**Crystals of three elements: density and mean nearest-neighbour distance**

Calculations with HISS in the unnamed code gave the density and mean nearest-neighbour distance of the 8 crystals of three elements in this table.

```json
[
  {"crystal": "Lu2BiN (P4/nmm)", "density (g/cm³)": 10.858, "mean nearest-neighbour distance (Å)": 2.4488},
  {"crystal": "PdPtSi4 (Fdd2)", "density (g/cm³)": 7.361, "mean nearest-neighbour distance (Å)": 2.3791},
  {"crystal": "CaSiO3 (cubic perovskite)", "density (g/cm³)": 4.303, "mean nearest-neighbour distance (Å)": 1.9233},
  {"crystal": "Ti5C2N3 (P-6m2)", "density (g/cm³)": 5.144, "mean nearest-neighbour distance (Å)": 2.1387},
  {"crystal": "GaCu5Hg2 (Fmmm)", "density (g/cm³)": 11.326, "mean nearest-neighbour distance (Å)": 2.5917},
  {"crystal": "HfAlNi2 (Heusler)", "density (g/cm³)": 9.748, "mean nearest-neighbour distance (Å)": 2.6139},
  {"crystal": "Ta2Pd5Ir5 (P2/m)", "density (g/cm³)": 17.587, "mean nearest-neighbour distance (Å)": 2.7034},
  {"crystal": "NiWSe4 (P2/c)", "density (g/cm³)": 8.307, "mean nearest-neighbour distance (Å)": 2.3932}
]
```

Of these, Ta2Pd5Ir5 has the largest mean nearest-neighbour distance (2.7034 Å) and CaSiO3 the smallest mean nearest-neighbour distance (1.9233 Å). Crystals with a higher density mostly have a larger mean nearest-neighbour distance. Lu2BiN and HfAlNi2 go against it. Although the density of Lu2BiN (10.858 g/cm³) is higher than that of HfAlNi2 (9.748 g/cm³), its mean nearest-neighbour distance (2.4488 Å) is smaller than the 2.6139 Å of HfAlNi2.